What follows are calculated lattice parameter b, shear modulus and volume per atom for 9 crystals of space group P1. I did the calculations in LAMMPS 22 Jul 2025 at the Stillinger-Weber level.

| crystal | b (Å) | shear modulus (GPa) | volume per atom (Å³) |
|---|---|---|---|
| Cd4HgTe4Se | 7.84 | 20 | 32.615 |
| ZnCdHgTe3 | 7.77 | 18 | 31.916 |
| Zn2CdHg3Te6 | 7.76 | 17 | 31.871 |
| Zn4Hg5Te6S3 | 7.43 | 21 | 28.140 |
| Zn4Cd8Te4Se5S3 | 8.47 | 29 | 27.098 |
| Zn4Cd8Te4SeS7 | 8.36 | 31 | 26.077 |
| Zn3Cd8HgSe10S2 | 8.38 | 31 | 25.946 |
| Zn4Cd6TeSe3S6 | 8.23 | 34 | 24.381 |
| ZnCd2HgS4 | 7.74 | 32 | 23.589 |

I get the largest volume per atom for Cd4HgTe4Se (32.615 Å³) and the smallest volume per atom for ZnCd2HgS4 (23.589 Å³). Where the shear modulus is higher, the volume per atom is mostly smaller.

Compare Cd4HgTe4Se with Zn2CdHg3Te6. The shear modulus of Cd4HgTe4Se is 20 GPa, that of Zn2CdHg3Te6 17 GPa, but the volume per atom of Cd4HgTe4Se, 32.615 Å³, is larger than that of Zn2CdHg3Te6, 31.871 Å³. I averaged the volume per atom separately: 25.872 Å³ for the 6 crystals that contain sulfur, and 32.134 Å³ for the rest.